The following table holds calculated values of the c-axis Drude plasma energy, formation energy and c-axis product of resistivity and mean free path for 15 crystals that contain tantalum. The calculations were done with PBEsol in VASP.

```
crystal   structure  c-axis Drude plasma energy (eV)  formation energy (eV/atom)  c-axis product of resistivity and mean free path (×10⁻¹⁶ Ω m²)
TaVSi          P3m1                            4.024                      0.0363                                                           16.42
Ta2NbVC2       P3m1                            2.512                     -0.5595                                                           33.70
TaNbMoC2        R3m                            6.378                     -0.4988                                                            7.26
TaNbMo2      P4/mmm                            8.121                     -0.1607                                                            6.63
Ta2B         I4/mcm                            5.930                     -0.5577                                                            7.31
TaGaN2         P3m1                            4.509                     -0.5593                                                           10.82
TaSiN2         P3m1                            1.518                     -0.8673                                                           35.83
TaAlN2         P3m1                            3.765                     -0.9972                                                           11.18
ZrTaN        P4/nmm                            4.266                     -0.8802                                                           16.28
TaNb2        I4/mmm                            7.831                     -0.0081                                                            5.19
Zr2TaC3       P-3m1                            5.185                     -0.8789                                                           12.67
TaNbMoP3       P3m1                            3.386                     -0.9400                                                           22.12
TiTaIr2      P4/mmm                            4.107                     -0.7318                                                           16.15
Ta3Mo2         R-3m                            5.667                     -0.1612                                                           10.64
HfTaVC3        P3m1                            3.602                     -0.7180                                                           19.77
```

The c-axis Drude plasma energy and the c-axis product of resistivity and mean free path broadly run in opposite directions: the crystals with a higher c-axis Drude plasma energy mostly have a smaller c-axis product of resistivity and mean free path. This does not hold for ZrTaN and TaAlN2. The c-axis Drude plasma energy of ZrTaN is higher (4.266 eV against 3.765 eV), but its c-axis product of resistivity and mean free path is larger, at 16.28 ×10⁻¹⁶ Ω m² against 11.18 ×10⁻¹⁶ Ω m².